## Computed effective electron mass and mean nearest-neighbour distance for crystals of three elements

The following table presents calculated values of the effective electron mass and mean nearest-neighbour distance for 13 crystals of three elements. The calculations were performed in GPAW 26.7.0 with PBE.

| crystal | structure | electron mass (mₑ) | mean nearest-neighbour distance (Å) |
|---|---|---|---|
| CdTiO3 | R-3 | 2.205 | 1.97 |
| HfTiO4 | Pnc2 | 1.971 | 1.93 |
| NbVO5 | Pmn2_1 | 1.656 | 1.76 |
| NbV3O10 | Amm2 | 1.455 | 1.72 |
| AgSbF4 | R-3m | 0.764 | 2.32 |
| CaCdF4 | Pmmn | 0.561 | 2.37 |
| HfGe3F10 | Pmmm | 0.537 | 2.26 |
| Ba2MgCl6 | P-3m1 | 0.506 | 2.87 |
| Si3GeO8 | Cmmm | 0.402 | 1.80 |
| Ba2TeO | P3m1 | 0.351 | 2.78 |
| CaMgS2 | P4/mmm | 0.334 | 2.75 |
| PbAs2S4 | Pnma | 0.265 | 2.43 |
| LiInS2 | P3m1 | 0.186 | 2.44 |

The largest mean nearest-neighbour distance in the table belongs to Ba2MgCl6, at 2.87 Å, while the smallest is that of NbV3O10, at 1.72 Å. A tendency can be observed for the mean nearest-neighbour distance to be smaller in crystals whose effective electron mass is larger, though not without exceptions.

The tendency does not hold for AgSbF4 and Si3GeO8. The effective electron mass is 0.764 mₑ for AgSbF4 and 0.402 mₑ for Si3GeO8, but the mean nearest-neighbour distance of AgSbF4, 2.32 Å, is larger than the 1.80 Å of Si3GeO8. Another case of this kind concerns Ba2MgCl6 and PbAs2S4. Of the two, Ba2MgCl6 has the larger effective electron mass, 0.506 mₑ as opposed to 0.265 mₑ, whereas its mean nearest-neighbour distance is larger: 2.87 Å against 2.43 Å for PbAs2S4.